The following data cover 13 crystals of space group Pmn2_1. Their density and volume per atom were calculated with PET-OMat-S, using UPET. The mean atomic mass is not a calculated result but follows from the formula.

```
crystal    density (g/cm³)  mean atomic mass (u)  volume per atom (Å³)
GaPt2Sb             13.103                   145                18.428
HfTaSiGe            10.814                   115                17.664
NiPtGe2             10.715                   100                15.461
HfNiSiGe             9.063                    84                15.477
TiWN                11.162                    82                12.184
FeMoAs2              8.072                    75                15.513
CoCu2AuP2            8.595                    74                14.328
TiNiGe2              6.992                    63                14.950
CoPdB2               8.462                    47                 9.173
AlGaPN               3.758                    35                15.651
Mn3O2F4              4.159                    30                12.102
MgCuO2               4.154                    30                11.977
Li2MnAlO4            3.081                    20                10.764
```

The volume per atom ranges from 9.173 Å³ for CoPdB2 to 18.428 Å³ for GaPt2Sb. Where the volume per atom is larger, the mean atomic mass is generally higher too. AlGaPN is an exception: its volume per atom is larger than that of TiWN (15.651 Å³ against 12.184 Å³), yet its mean atomic mass is lower (35 u against 82 u). Compare TiWN and MgCuO2: the volume per atom differs little (12.184 Å³ against 11.977 Å³), while the mean atomic mass differs markedly (82 u against 30 u).